Table of shear modulus, density, elastic constant C33 and maximum zone-centre phonon frequency without LO shift for crystals of space group I-42d

Below are 10 crystals of space group I-42d, each with its shear modulus, density, elastic constant C33 and maximum zone-centre phonon frequency without LO shift as calculated with PET-OMAD-S in UPET.

| crystal | shear modulus (GPa) | density (g/cm³) | C33 (GPa) | max. phonon at Γ, no LO shift (cm⁻¹) |
|---|---|---|---|---|
| CuSnP2 | 12.06 | 4.89 | 97.1 | 335.9 |
| SiSe2 | 15.01 | 4.06 | 42.2 | 440.8 |
| TlCuTe2 | 15.50 | 7.06 | 57.3 | 185.1 |
| AgGaS2 | 20.36 | 4.79 | 80.5 | 348.9 |
| CuInS2 | 22.42 | 4.85 | 89.8 | 313.4 |
| MgGeAs2 | 24.57 | 4.16 | 68.2 | 286.2 |
| GaCuS2 | 34.13 | 4.49 | 109.3 | 351.1 |
| ZnSiAs2 | 43.70 | 4.72 | 108.5 | 388.2 |
| ZnBeS2 | 46.73 | 3.49 | 120.5 | 566.6 |
| CuPN2 | 96.97 | 5.38 | 337.5 | 959.3 |

- Crystals with a higher elastic constant C33 mostly have a higher shear modulus too.
- Compare CuSnP2 and MgGeAs2. The elastic constant C33 of CuSnP2 is higher, 97.1 GPa against 68.2 GPa, but its shear modulus is lower: 12.06 GPa against 24.57 GPa.
- The shear modulus ranges from 12.06 GPa for CuSnP2 up to 96.97 GPa for CuPN2.